**Computed lattice parameter a, bulk modulus and Young's modulus, crystals of space group I-42m that contain arsenic**

The data set covers 10 crystals of space group I-42m that contain arsenic. Their lattice parameter a, bulk modulus and Young's modulus are computed values, from MACE-MPA-0 calculations run in MACE 0.3.16. The column giving mean atomic mass is obtained from each formula and is not an outcome of the calculations.

```
crystal        a (Å)  mean atomic mass (u)  bulk modulus (GPa)  Young's modulus (GPa)
BeCdPb2As4     6.109                 104.4                  54                  45.42
In4SbAsP2      6.190                  89.7                  54                  56.98
In4As3P        6.136                  89.4                  57                  60.80
In2CdGeAs4     6.142                  89.3                  52                  53.53
BeCdSn2As4     5.967                  82.3                  58                  58.66
ZnBeSn2As4     5.822                  76.4                  64                  74.09
Na4ZnCdFe2As4  5.870                  56.8                  32                  49.46
ZnBeSi2As4     5.462                  53.8                  76                  95.75
Al4As3P        5.661                  45.5                  89                 100.91
Al4AsP3        5.544                  34.5                  95                 112.49
```

Across the set, lattice parameter a ranges from 5.462 Å for ZnBeSi2As4 to 6.190 Å for In4SbAsP2. Crystals with a higher mean atomic mass generally also have a larger lattice parameter a, although the pattern is not without exceptions.

One counter-example is BeCdPb2As4, whose mean atomic mass of 104.4 u is higher than the 89.3 u of In2CdGeAs4. Even so, its lattice parameter a is smaller, at 6.109 Å compared with 6.142 Å. Of the crystals in the table, 3 contain indium. Their mean lattice parameter a is 6.156 Å, whereas the others average 5.776 Å.